# Elastic constant C13, elastic constant C44 and transverse speed of sound across a set of crystals of the NiAs type

The table lists elastic constant C13, elastic constant C44 and transverse speed of sound for 17 crystals of the NiAs type. All values were calculated with PET-OMat-S in UPET 0.3.1.

| crystal | C13 (GPa) | C44 (GPa) | transverse speed of sound (km/s) |
|---|---|---|---|
| PtSb | 100.36 | 18 | 1.389 |
| PtBi | 77.60 | 27 | 1.462 |
| IrPb | 110.66 | 67 | 1.610 |
| NiS | 106.81 | 9 | 1.760 |
| AgPt | 99.31 | 29 | 1.864 |
| CuSn | 48.54 | 37 | 1.884 |
| NiSe | 83.43 | 23 | 1.920 |
| CoBi | 72.08 | 66 | 1.957 |
| AlAg | 56.75 | 30 | 2.030 |
| ScTe | 59.13 | 57 | 2.391 |
| ZnCo | 86.53 | 49 | 2.397 |
| CoPt | 115.68 | 78 | 2.482 |
| AlCu | 56.38 | 37 | 2.590 |
| WN | 316.02 | 158 | 2.841 |
| CoRh | 45.27 | 83 | 3.107 |
| HfN | 117.69 | 119 | 3.256 |
| ScS | 88.13 | 73 | 3.698 |

As a rule, the transverse speed of sound is higher in crystals whose elastic constant C44 is higher. The tendency does not hold for every pair. For IrPb, the elastic constant C44 is higher than for AlAg (67 GPa and 30 GPa), but the transverse speed of sound is lower (1.610 km/s and 2.030 km/s).

A further exception concerns CoBi and AlCu. Of the two, CoBi has the higher elastic constant C44: 66 GPa compared with 37 GPa. Yet the transverse speed of sound of CoBi is lower than that of AlCu: 1.957 km/s compared with 2.590 km/s. For ScS, the transverse speed of sound is 3.698 km/s. No other crystal in the table reaches this value. At the other end, PtSb has the lowest transverse speed of sound, 1.389 km/s.